Point defects in crystals that contain nickel: change in volume per atom and distance to the site's neighbours

Calculations with the unnamed code at the r2SCAN+SOC level furnish the change in volume per atom and distance to the site's neighbours of the 7 point defects in crystals that contain nickel collected in the following table.

| crystal | crystal structure | defect | change in volume (%) | mean distance to neighbours (Å) |
|---|---|---|---|---|
| HfNi2Si2 | I4/mmm | W-doped, cell of 45 atoms | -1.01 | 2.930 |
| LiNi2P2 | I4/mmm | Mg-doped, cell of 25 atoms | 0.60 | 2.907 |
| Al6Ni3PtRu2 | P4/mmm | 4.17% Ge | 0.29 | 2.738 |
| Al3Ni2 | P-3m1 | Hg-doped, cell of 30 atoms | 1.48 | 2.735 |
| ZrNi3 | P6_3/mmc | 25% Hf | -0.51 | 2.651 |
| NiSi2 | fluorite | Cd-doped, cell of 48 atoms | 1.39 | 2.513 |
| In2Ni3Se2 | R-3m | N-doped, cell of 28 atoms | -2.69 | 1.847 |

One looks in vain here for a systematic link between the distance to the site's neighbours and the change in volume per atom. The extremes of distance to the site's neighbours are found in W-doped HfNi2Si2 (2.930 Å) and N-doped In2Ni3Se2 (1.847 Å).